Calculated volume per atom and density of crystals that contain fluorine

Listed below are the volume per atom and density of 11 crystals that contain fluorine, each computed at the SevenNet-0+D3(BJ) level with SevenNet.

| crystal | volume per atom (Å³) | density (g/cm³) |
|---|---|---|
| NaPF4 (Cmcm) | 15.3 | 2.350 |
| CaF2 (fluorite) | 13.7 | 3.161 |
| Na2PdF6 (Fm-3m) | 13.7 | 3.588 |
| RbF (rock salt) | 22.7 | 3.826 |
| MgZnF4 (P-42_1m) | 11.5 | 3.978 |
| NaAsNF (R3m) | 12.9 | 4.225 |
| Li2AgF3 (C2/m) | 10.7 | 4.617 |
| Ca2SnPbF8 (P4mm) | 15.4 | 5.031 |
| CsRbBi2F8 (P2/m) | 19.1 | 5.714 |
| Cd2HgF6 (Immm) | 13.8 | 7.202 |
| BiF3 (Pnma) | 13.4 | 8.240 |

A comparison of the volume per atom with the density revealed no systematic connection for these crystals. For all crystals, the density in g/cm³ was taken as 1.6605 times the mean atomic mass in u divided by the volume per atom in Å³.